## Computed volume per atom and formation energy of crystals that contain silicon

Calculations with PBE in GPAW supplied the volume per atom and formation energy shown here for 9 crystals that contain silicon.

```
crystal       structure  volume per atom (Å³)  formation energy (eV/atom)
Si5Ge3C4             Pm                13.785                      0.5388
Si2C             C222_1                12.483                      0.3790
ZnAg6Si            Pmm2                17.068                      0.0614
NaSi               C2/c                24.249                     -0.0188
TaSi5C6            P31m                11.151                     -0.0279
Li18Si7Ge          P3m1                15.160                     -0.2607
Ta2Mo8Si3Ge3         C2                15.187                     -0.2671
Nb3MoSi4             Pm                15.265                     -0.4759
Pt3IrSi4           I4mm                14.608                     -0.5896
```

Between formation energy and volume per atom, the table shows no evident link.